Table of mean nearest-neighbour distance, band gap and density of states near the Fermi level for crystals that contain selenium

In the table, 9 crystals that contain selenium are listed together with their mean nearest-neighbour distance, band gap and density of states near the Fermi level, obtained from PBEsol calculations performed in the unnamed code. The mean atomic mass listed for each crystal is fixed by its formula rather than computed.

```
crystal                 mean nearest-neighbour distance (Å)  band gap (eV)  DOS within 0.2 eV of the Fermi level (states/eV per atom)  mean atomic mass (u)
HgSe (rock salt)                                       2.83            0.0                                                        0.5                   140
HgAsSe2 (R-3m)                                         2.77            0.0                                                        0.5                   108
GaTlSe2 (R-3m)                                         2.76            0.0                                                        0.1                   108
Cd2SeS (P4/nmm)                                        2.69            0.0                                                        0.1                    84
Sc5As4Se (I4/m)                                        2.68            0.0                                                        0.2                    60
InSe (I4/mmm)                                          2.66            0.0                                                        0.2                    97
Mg2ZnHgSe4 (P4mm)                                      2.63            0.0                                                        0.1                    79
GaInSe3 (R32)                                          2.61            0.0                                                        0.1                    84
Ba2NiCu2Se2O2 (I4/mmm)                                 2.34            0.0                                                        0.5                    72
```

Of the crystals listed, HgSe has the largest mean nearest-neighbour distance, 2.83 Å, and Ba2NiCu2Se2O2 has the smallest mean nearest-neighbour distance, 2.34 Å. In general, the mean nearest-neighbour distance is larger where the mean atomic mass is higher. Compare GaInSe3 and Sc5As4Se: the mean atomic mass is higher for GaInSe3 (84 u against 60 u), whereas the mean nearest-neighbour distance of GaInSe3 is smaller (2.61 Å against 2.68 Å). This does not follow the tendency.